**Table of maximum shift of a host atom and gap between filled and empty levels for fluorine interstitials in crystals that contain oxygen**

We calculate the maximum shift of a host atom and gap between filled and empty levels of 9 fluorine interstitials in crystals that contain oxygen with r2SCAN, using the unnamed plane-wave code, and collect the results in the table below.

| crystal | crystal structure | defect | max. shift of a host atom (Å) | gap between filled and empty levels (eV) |
|---|---|---|---|---|
| Nb2O5 | Pbam | F interstitial, cell of 29 atoms | 0.50 | 1.7 |
| ZnAl3GaCdO8 | R3m | F interstitial, cell of 29 atoms | 1.07 | 1.5 |
| HfO2 | P2_1/c | F interstitial, cell of 25 atoms | 0.75 | 1.3 |
| SnO2 | P4_2/mnm | F interstitial, cell of 25 atoms | 0.35 | 1.0 |
| CdSnO3 | R3c | F interstitial, cell of 41 atoms | 0.79 | 0.2 |
| Ba4Cu2S3O3 | Cm | F interstitial, cell of 37 atoms | 0.31 | 0.0 |
| ZrGeO4 | P4/nbm | F interstitial, cell of 25 atoms | 0.18 | 0.0 |
| Mg2ZnCdO4 | P4/mmm | F interstitial, cell of 33 atoms | 1.24 | 0.0 |
| Ba2TiPbO6 | P4mm | F interstitial, cell of 31 atoms | 1.90 | 0.0 |

Across the table, maximum shift of a host atom and gap between filled and empty levels vary without a clear pattern between them.